# Table of net spin moment per atom, formation energy and band gap: crystals that contain oxygen

Below are 8 crystals that contain oxygen. Their net spin moment per atom, formation energy and band gap come from r2SCAN calculations run in VASP 6.6.1. The mean atomic mass is not a calculated result. It follows directly from the formula.

| crystal | net moment per atom (μB) | mean atomic mass (u) | formation energy (eV/atom) | band gap (eV) |
|---|---|---|---|---|
| MnSO4 (Cmcm) | 0.833 | 25.2 | -1.781 | 2.70 |
| NaNiO2 (R-3m) | 0.250 | 28.4 | -1.416 | 0.00 |
| CaNi2O4 (I4_1/a) | 0.286 | 31.6 | -1.664 | 0.82 |
| HfTi2MoO8 (Cmmm) | 0.167 | 41.5 | -3.134 | 0.00 |
| CsFeMo2O8 (P-3m1) | 0.417 | 42.4 | -2.128 | 1.88 |
| MgCd3Cu2O6 (P31m) | 0.167 | 48.7 | -1.166 | 0.00 |
| TaVO4 (I4_1md) | 0.333 | 49.3 | -2.973 | 0.46 |
| Sr2TaRuO6 (P4/mmm) | 0.107 | 55.3 | -2.747 | 0.00 |

In most cases a crystal whose net spin moment per atom is larger than another's also has a band gap that is larger. TaVO4 and CaNi2O4 go the other way. Although the net spin moment per atom of TaVO4 is larger (0.333 μB versus 0.286 μB), its band gap of 0.46 eV is smaller than the 0.82 eV found for CaNi2O4.